The following table gathers the maximum atomic spin moment and maximum gap near the Fermi level of 10 point defects in crystals that contain chlorine. All values come from calculations with PBE, carried out in VASP 6.6.1.

```
crystal,crystal structure,defect,max. spin moment of an atom (μB),max. gap near the Fermi level (eV)
CsKTeCl6,F-43m,"Cs vacancy, cell of 35 atoms",0.030,2.65
ScAlCl6,R-3,"Hg-doped, cell of 32 atoms",0.074,2.45
BaCl2,fluorite,"Cu interstitial, cell of 25 atoms",0.262,1.70
CaClF,P4/nmm,"Cl interstitial, cell of 49 atoms",0.311,4.93
Li4Br3Cl,Pm-3m,"Te-doped, cell of 32 atoms",0.394,3.44
SrCl2,fluorite,"S-doped, cell of 24 atoms",0.440,4.35
CdSbS2Cl,Pnma,25% Se,0.465,1.21
BaSrCl2F2,Imma,"Se-doped, cell of 24 atoms",0.494,3.91
KNaCl2,P4/mmm,"Se-doped, cell of 32 atoms",0.511,3.12
FePCl,Pmn2_1,12.5% S,0.593,0.32
```

Of the crystals in the table, the Cl interstitial in CaClF has the largest maximum gap near the Fermi level, 4.93 eV, and FePCl with 12.5% S the smallest, 0.32 eV. Setting the maximum gap near the Fermi level beside the maximum atomic spin moment, we see no recognizable trend in the values of this table.